## Crystals that contain oxygen and their calculated volume per atom and density

The volume per atom and density given here for 12 crystals that contain oxygen were obtained by calculation, with BKS as the method and LAMMPS 22 Jul 2025 as the code. While the other values are calculated, the mean atomic mass is simply obtained from the chemical formula.

```
crystal,volume per atom (Å³),mean atomic mass (u),density (g/cm³)
SiO2 (Pa-3),7.128,20,4.666
SiO2 (P4_2/mnm),7.625,20,4.362
SiO2 (rutile),7.625,20,4.361
SiO2 (P3_221),12.720,20,2.615
SiO2 (P3_121),12.722,20,2.614
SiO2 (Pccn),13.644,20,2.438
SiO2 (Fddd),13.754,20,2.418
SiO2 (C222_1),14.809,20,2.246
SiO2 (P6_322),16.902,20,1.968
SiO2 (Fd-3m),16.928,20,1.965
SiO2 (Cmce),17.524,20,1.898
SiO2 (C2),17.642,20,1.885
```

The two properties tend to move in opposite directions: where the volume per atom is larger, the density is usually lower. Density follows directly from two quantities: the mean atomic mass and the volume per atom. Dividing the first, in u, by the second, in Å³, and multiplying by 1.6605 yields the density in g/cm³. Looking at the volume per atom column, SiO2 (C2) stands at the top with 17.642 Å³, whereas SiO2 (Pa-3), at 7.128 Å³, has the smallest volume per atom of the table.